Computed Debye temperature and electronic permittivity for crystals that contain oxygen

Here we collect Debye temperature and electronic permittivity of 8 crystals that contain oxygen, each value calculated with PBEsol using VASP. These calculations do not show whether all of these crystals can be made, and some exist only on paper.

```
crystal    structure  elastic Debye temperature (K)  electronic relative permittivity
MgCdC2O6         R-3                            528                             3.123
Sr2ZrHfO6       P4/m                            538                             4.563
ZnSnBi2O6         R3                            269                             6.092
V2ZnCdO7          C2                            328                             5.045
YTaO4           P2_1                            487                             5.315
WO3        ReO3 type                            598                             9.721
AlNO4           P2_1                            443                             2.735
Al2GaInO6         Cm                            547                             3.734
```

In this table the electronic permittivity and the Debye temperature show no clear relation. WO3 has the highest Debye temperature in the table, at 598 K, and ZnSnBi2O6 the lowest, at 269 K.